Values of minimum direct gap and electronic permittivity were computed with r2SCAN in the unnamed code for 7 crystals that contain phosphorus. They are listed below.

| crystal | structure | minimum direct gap (eV) | electronic relative permittivity |
|---|---|---|---|
| LiZnPS4 | I-4 | 3.50 | 4.53 |
| Al2AsP | R3m | 2.63 | 7.76 |
| Al2GaP3 | P3m1 | 2.53 | 7.98 |
| CdP2 | Pna2_1 | 1.93 | 8.75 |
| GaP | wurtzite | 1.74 | 9.19 |
| MgGeP2 | I-42d | 1.73 | 8.38 |
| Al2Ga2As3P | P-4m2 | 1.61 | 9.35 |

The highest electronic permittivity in the table is that of Al2Ga2As3P, 9.35, and the lowest is that of LiZnPS4, 4.53. The electronic permittivity and the minimum direct gap tend to change in opposite directions: crystals with a higher electronic permittivity mostly have a smaller minimum direct gap. The trend is broken by CdP2 and MgGeP2. With 8.75, CdP2 has a higher electronic permittivity than MgGeP2 with 8.38, but the minimum direct gap of CdP2 (1.93 eV) is larger than that of MgGeP2 (1.73 eV). Separating the 3 crystals that contain gallium from the others gives mean electronic permittivities of 8.84 and 7.36, respectively.